Table of densities of states near the Fermi level for crystals of four elements

The table lists the densities of states near the Fermi level of 15 crystals of four elements, calculated with rSCAN in VASP 6.6.1. A prior r2SCAN relaxation fixes the structures used here. Unlike the other columns, the mean atomic mass follows from the formula rather than from the calculations.

```
crystal      structure  DOS within 0.2 eV of the Fermi level (states/eV per atom)  mean atomic mass (u)
AlGaIn2Se4       I-42m                                                       0.03                    80
ZrHf3C3O          Pmmm                                                       0.18                    85
GaIn3Sb3N         Amm2                                                       0.21                    99
ZrHf3AsC3         Pmmm                                                       0.21                    92
Hf3SiCN3          P4mm                                                       0.24                    77
SrCaNb2O6        Fm-3m                                                       0.24                    41
Ta2VCN2             Pm                                                       0.27                    75
GaAuBrN            R3m                                                       0.32                    90
Hf5Ge2SnC2         R3m                                                       0.45                   118
Ti4Ru2CN         P-3m1                                                       0.47                    52
FeCoNiPt          P4mm                                                       0.56                    92
Ni2Ir3RuSi3       P3m1                                                       0.65                    98
TiWSiC             R3m                                                       0.70                    68
Al4Ir2Ru2Mo       P3m1                                                       0.71                    88
Ru2Mo2As3C        P3m1                                                       0.91                    79
```

The table shows no clear relation between the mean atomic mass and the density of states near the Fermi level. Averaged over the 4 crystals that contain ruthenium, the density of states near the Fermi level is 0.69 states/eV per atom. The other crystals average 0.31 states/eV per atom. With a mean atomic mass of 80 u for AlGaIn2Se4 and 79 u for Ru2Mo2As3C, the two match closely, yet their densities of states near the Fermi level differ clearly: 0.03 states/eV per atom against 0.91 states/eV per atom.

Whether all of these crystals can be made lies outside what these calculations show, and some of them exist only on paper.